### Computed density, volume per atom and band gap in crystals of space group I-4 that contain tellurium

For this exercise I calculated the density, volume per atom and band gap of 14 crystals of space group I-4 that contain tellurium with r2SCAN, running the unnamed code, and collected the results in the table below. The formula alone fixes the mean atomic mass, so this column does not depend on the calculations.

| crystal | density (g/cm³) | volume per atom (Å³) | band gap (eV) | mean atomic mass (u) |
|---|---|---|---|---|
| In2HgTe4 | 6.2 | 36.3 | 0.970 | 134 |
| AlGaTe5 | 5.3 | 33.0 | 1.517 | 105 |
| MgGaInTe4 | 5.0 | 34.1 | 1.795 | 103 |
| LiIn2CuTe4 | 5.3 | 31.7 | 1.014 | 101 |
| MgZnAlCuTe4 | 4.9 | 29.2 | 1.855 | 86 |
| ZnAu2GeTe4 | 7.2 | 29.9 | 0.000 | 130 |
| InTlTeS4 | 5.0 | 27.4 | 1.328 | 82 |
| GaInAg2Te4 | 5.8 | 32.4 | 0.659 | 114 |
| Tl2CuAgTe4 | 6.8 | 33.3 | 0.000 | 136 |
| LiCuHgPbTe4 | 6.3 | 32.5 | 0.000 | 124 |
| NaGa2AgTe4 | 5.0 | 32.4 | 1.185 | 98 |
| Al2CuAgTe4 | 5.3 | 29.0 | 1.561 | 92 |
| ZnIn2Te4 | 5.6 | 34.3 | 1.356 | 115 |
| MnCuAgSiTe4 | 5.5 | 28.9 | 0.505 | 96 |

- Among the 3 crystals that contain aluminium, the band gap averages 1.644 eV. The remaining crystals average 0.801 eV.
- On the whole, band gap falls as density rises in this table, though not in every case.
- Not every pair fits. The band gap of AlGaTe5 is larger than that of NaGa2AgTe4 (1.517 eV against 1.185 eV), although the density of AlGaTe5 is higher (5.3 g/cm³ against 5.0 g/cm³).
- I also find an exception in Al2CuAgTe4 and InTlTeS4. With a higher density than InTlTeS4 (5.3 g/cm³ versus 5.0 g/cm³), Al2CuAgTe4 still has a larger band gap, 1.561 eV versus 1.328 eV.